**Calculated formation energy, volume per atom and net spin moment per atom of crystals of space group Cmmm**

The formation energy, volume per atom and net spin moment per atom shown below were not measured but calculated, with PBE+U in VASP, for 15 crystals of space group Cmmm. One column needs no calculation at all: the mean atomic mass comes straight from the formula of each crystal.

| crystal | formation energy (eV/atom) | volume per atom (Å³) | mean atomic mass (u) | net moment per atom (μB) |
|---|---|---|---|---|
| LiLa4CrO8 | −3.40 | 13.44 | 53 | 0.0 |
| NaLa4VO8 | −3.29 | 14.40 | 54 | 0.0 |
| La4VCuO8 | −3.13 | 14.12 | 57 | 0.2 |
| K2Nb5FeO15 | −2.76 | 13.53 | 36 | 0.2 |
| Ba4Y2Mn7O15 | −2.60 | 14.85 | 48 | 1.1 |
| LiNi5F12 | −2.34 | 11.14 | 29 | 0.5 |
| MgCr3O6 | −2.20 | 10.82 | 28 | 0.8 |
| LiNi2Cu3F12 | −2.13 | 11.52 | 30 | 0.1 |
| Ba2MnCu2O5 | −1.94 | 15.93 | 54 | 0.5 |
| FePtGe2O6 | −1.65 | 10.83 | 49 | 0.0 |
| VRh3O6 | −1.45 | 11.03 | 46 | 0.3 |
| Gd7Cu8Ge10 | −0.60 | 18.69 | 93 | 2.0 |
| GdCoSi2Ge | −0.57 | 17.34 | 69 | 1.4 |
| Li4Gd7Zn4Si10 | −0.54 | 18.75 | 67 | 2.0 |
| EuAuSiGe2 | −0.30 | 21.96 | 104 | 1.4 |

- The formation energy and the net spin moment per atom generally go up together here: where the formation energy is higher, the net spin moment per atom is usually larger too.
- An exception can be found in FePtGe2O6 and Ba4Y2Mn7O15. With −1.65 eV/atom, FePtGe2O6 has a higher formation energy than Ba4Y2Mn7O15 with −2.60 eV/atom, yet its net spin moment per atom (0.0 μB) is smaller than the net spin moment per atom of Ba4Y2Mn7O15 (1.1 μB).
- The tendency also fails for VRh3O6 compared with MgCr3O6. Here VRh3O6 is the crystal with the higher formation energy (−1.45 eV/atom versus −2.20 eV/atom), and still its net spin moment per atom is smaller, since it comes to 0.3 μB, whereas MgCr3O6 has 0.8 μB.
- Reading down the column, we find that the formation energy is highest for EuAuSiGe2, at −0.30 eV/atom, and lowest for LiLa4CrO8, at −3.40 eV/atom.